Calculated work function and surface energy for films with (100) faces

Below are work function and surface energy for 10 films with (100) faces. Every value is a calculated result. The calculations used PBE and were run in VASP.

```
crystal        crystal structure    film  work function (eV)  surface energy (J/m²)
WMo4(100)                   C2/m  19.4 Å                4.15                   2.92
NiIrSi2(100)              Pmn2_1  12.2 Å                4.85                   1.97
TiAl3(100)                I4/mmm  11.5 Å                4.34                   1.80
RuSb2(100)                  Pnnm   6.0 Å                4.46                   1.59
ZrNiP2(100)               P4/nmm   5.4 Å                4.34                   1.57
LaPd2As2(100)             I4/mmm   8.7 Å                3.92                   0.99
ZrSnTe(100)               P4/nmm   6.2 Å                4.25                   0.94
BaAl4(100)                I4/mmm   9.1 Å                3.47                   0.79
CaMg(100)                   Cmmm   5.9 Å                3.16                   0.62
Sn(100)                 I4_1/amd  17.8 Å                4.03                   0.38
```

The work function ranges from 3.16 eV for CaMg(100) to 4.85 eV for NiIrSi2(100). The work function and the surface energy mostly rise together. Where the work function is larger, the surface energy is usually higher too. Compare RuSb2(100) with WMo4(100). The work function is 4.46 eV for RuSb2(100) and 4.15 eV for WMo4(100), so it is larger for RuSb2(100). The surface energy is 1.59 J/m² for RuSb2(100) and 2.92 J/m² for WMo4(100), which is lower for RuSb2(100). A further exception concerns Sn(100) and BaAl4(100). Of the two, Sn(100) has the larger work function: 4.03 eV compared with 3.47 eV. Yet the surface energy of Sn(100) is lower than that of BaAl4(100): 0.38 J/m² compared with 0.79 J/m².